# Values of minimum direct gaps for crystals with the wurtzite structure

Here 13 crystals with the wurtzite structure are listed with minimum direct gaps. These values were calculated in Quantum ESPRESSO with r2SCAN. Before these calculations, all structures were relaxed with PBE. Unlike the other columns, the mean atomic mass follows directly from the formula.

```
crystal  minimum direct gap (eV)  mean atomic mass (u)
MgS                         3.99                  28.2
CuBr                        0.97                  71.7
CdS                         1.40                  72.2
ZnS                         2.60                  48.7
CuI                         1.65                  95.2
AlP                         2.82                  29.0
BP                          2.90                  20.9
AlN                         4.53                  20.5
SiC                         4.40                  20.0
BeO                         8.19                  12.5
LiCl                        6.53                  21.2
MgO                         4.01                  20.2
CuCl                        1.03                  49.5
```

The table shows a tendency. As the minimum direct gap grows, the mean atomic mass mostly falls. One exception is LiCl. Its minimum direct gap of 6.53 eV exceeds the 4.01 eV of MgO. Its mean atomic mass, 21.2 u, is nevertheless higher than the 20.2 u of MgO.

CuI and CuBr form another exception. CuI has the larger minimum direct gap of the two, at 1.65 eV against 0.97 eV. Its mean atomic mass, however, is higher than that of CuBr, at 95.2 u against 71.7 u. In the table, 3 crystals contain copper. Their mean minimum direct gap is 1.22 eV, against 4.14 eV for the rest.